This page collects calculated distance to the site's neighbours, density of states near the Fermi level and change in volume per atom for 11 point defects in crystals that contain copper. The calculations used LDA in GPAW 26.7.0.

| crystal | crystal structure | defect | mean distance to neighbours (Å) | DOS within 0.4 eV of the Fermi level (states/eV per atom) | change in volume (%) |
|---|---|---|---|---|---|
| Al2Cu | I4/mcm | 25% Li | 2.888 | 0.3 | −0.994 |
| Cu2AuBi3 | P-3m1 | 25% Li | 2.822 | 0.4 | 0.753 |
| Al4CuRu | P4/mmm | 12.5% Zn | 2.728 | 0.3 | −0.686 |
| AlCu | C2/m | 20% Ga | 2.646 | 0.2 | 0.199 |
| Ga2Cu | P4/mmm | Li-doped, cell of 24 atoms | 2.621 | 0.2 | 0.241 |
| Ga4CuRu | Pmmm | Pt-doped, cell of 24 atoms | 2.589 | 0.3 | 0.059 |
| NaCu4S4 | P-3m1 | 25% Cl | 2.568 | 0.6 | 8.147 |
| Cu2TeSe | P3m1 | 11.1% Cl | 2.529 | 0.4 | 0.464 |
| YCu4Pt | F-43m | Ag-doped, cell of 24 atoms | 2.514 | 0.5 | 1.839 |
| Cu | fcc | 6.25% Be | 2.456 | 0.3 | −1.456 |
| CuS2 | Pa-3 | Se-doped, cell of 24 atoms | 2.176 | 0.5 | 1.182 |

On the whole, the density of states near the Fermi level is higher in crystals whose change in volume per atom is larger. AlCu with 20% Ga breaks the pattern when set beside Al2Cu with 25% Li. Its change in volume per atom is larger (0.199 % against −0.994 %). Its density of states near the Fermi level, however, is lower (0.2 states/eV per atom against 0.3 states/eV per atom). Of all entries, NaCu4S4 with 25% Cl has the largest change in volume per atom, 8.147 %. Cu with 6.25% Be has the smallest one, −1.456 %.